Maximum zone-centre phonon frequency without LO shift and formation energy of crystals that contain bromine

The values in the following table are the maximum zone-centre phonon frequency without LO shift and formation energy of 11 crystals that contain bromine. I obtained them from SevenNet-0 calculations carried out in SevenNet. I did not calculate the mean atomic mass: it follows from the formula alone.

| crystal | structure | max. phonon at Γ, no LO shift (cm⁻¹) | formation energy (eV/atom) | mean atomic mass (u) |
|---|---|---|---|---|
| Ca2Br2O | Cmmm | 398.9 | -2.28 | 51.19 |
| Cs3MgBr5 | I4/mcm | 291.3 | -1.84 | 91.39 |
| Li5Br4F | I4/mmm | 329.1 | -1.75 | 37.33 |
| Cs4HBr2F | Cmmm | 683.8 | -1.57 | 88.93 |
| Cs3PBr6 | Fm-3m | 230.5 | -1.25 | 90.91 |
| Rb3PBr6 | Fm-3m | 238.5 | -1.20 | 76.68 |
| K3PBr6 | Fm-3m | 262.3 | -1.18 | 62.77 |
| Tl3PBr6 | Fm-3m | 217.9 | -0.64 | 112.35 |
| Tl2SeBr6 | Fm-3m | 191.5 | -0.62 | 107.46 |
| Cu5AuBr6 | P3m1 | 200.9 | -0.27 | 82.84 |
| Au4BrCl3 | P4/mmm | 179.7 | 0.17 | 121.77 |

I see a general tendency for the formation energy to be lower in crystals whose maximum zone-centre phonon frequency without LO shift is higher. The tendency does not hold for Cs4HBr2F and Cs3MgBr5: with 683.8 cm⁻¹ the maximum zone-centre phonon frequency without LO shift of Cs4HBr2F is higher than the 291.3 cm⁻¹ of Cs3MgBr5, while the formation energy of Cs4HBr2F, -1.57 eV/atom, is higher than that of Cs3MgBr5, -1.84 eV/atom. The maximum zone-centre phonon frequency without LO shift ranges from 179.7 cm⁻¹ for Au4BrCl3 to 683.8 cm⁻¹ for Cs4HBr2F.